For 13 crystals of three elements, the table gives minimum direct gap and effective electron mass. The values come from mBJ calculations run in VASP 6.6.1. The calculations start from structures already relaxed with PBE. The column of mean atomic mass is taken from the formulas alone.

| crystal | structure | mean atomic mass (u) | minimum direct gap (eV) | electron mass (mₑ) |
|---|---|---|---|---|
| CaZn3Te4 | Amm2 | 93.3 | 2.218 | 0.221 |
| Sr2HgP2 | Ibam | 87.6 | 1.119 | 0.873 |
| CuAgCl2 | P4/mmm | 60.6 | 1.732 | 0.375 |
| HfSnO4 | P2/c | 60.2 | 4.812 | 0.619 |
| Hg2B2O5 | P-1 | 55.9 | 4.171 | 0.885 |
| ScIn3O6 | R3 | 48.5 | 3.891 | 0.370 |
| Ag2CO3 | C2/m | 46.0 | 2.448 | 0.633 |
| Ga3InO6 | R3 | 42.0 | 3.982 | 0.291 |
| AlInO3 | R32 | 38.0 | 4.344 | 0.345 |
| ZnSiN2 | Pna2_1 | 30.4 | 4.586 | 0.355 |
| AlGaO3 | Cm | 28.9 | 5.144 | 0.394 |
| Mg2ZnO3 | P-3m1 | 27.0 | 4.868 | 0.402 |
| Li3PO4 | Pnma | 14.5 | 8.569 | 0.689 |

No clear trend links effective electron mass to minimum direct gap in this set. For the 3 entries that contain zinc, the mean effective electron mass comes to 0.326 mₑ, while the rest come to 0.547 mₑ.